The table below covers 13 films with (100) faces that contain sulfur. For each one it gives the ionisation energy and band gap as I computed them with r2SCAN in VASP 6.6.1. I took the crystal structures from an earlier relaxation with PBE and did not relax them again.

| crystal | crystal structure | film | ionisation energy (eV) | band gap (eV) |
|---|---|---|---|---|
| In2SeS(100) | Pmn2_1 | 8.2 Å | 5.980 | 1.66 |
| Mg5Te2S3(100) | I-4m2 | 8.6 Å | 5.676 | 2.68 |
| AuPS4(100) | I-4 | 9.8 Å | 6.137 | 0.81 |
| Al2SeS(100) | Pmn2_1 | 11.2 Å | 5.488 | 1.48 |
| Ti2SO3(100) | – | 9 Å, S at the surface | 6.520 | 0.31 |
| Pb5SeS4(100) | Immm | 8.6 Å | 4.850 | 1.46 |
| CdBiS2Br(100) | C2/m | 13.2 Å | 5.290 | 1.01 |
| Cd3Se2S(100) | Imm2 | 8.6 Å | 6.111 | 1.84 |
| RuGeS(100) | Pmn2_1 | 5.9 Å | 4.673 | 0.21 |
| Cd3TeSeS(100) | Imm2 | 6.6 Å | 5.612 | 1.58 |
| MgBe2Pb2S5(100) | C2/m | 6.4 Å | 5.570 | 1.01 |
| Sn2SeS(100) | Pmn2_1 | 8.2 Å | 5.268 | 1.18 |
| Mg4ZnS5(100) | C2/m | 5.3 Å | 5.256 | 1.88 |

Of all the entries, Ti2SO3(100) comes out with the highest ionisation energy (6.520 eV), while the lowest ionisation energy belongs to RuGeS(100) (4.673 eV). I can't see any clear relation between the band gap and the ionisation energy in this table.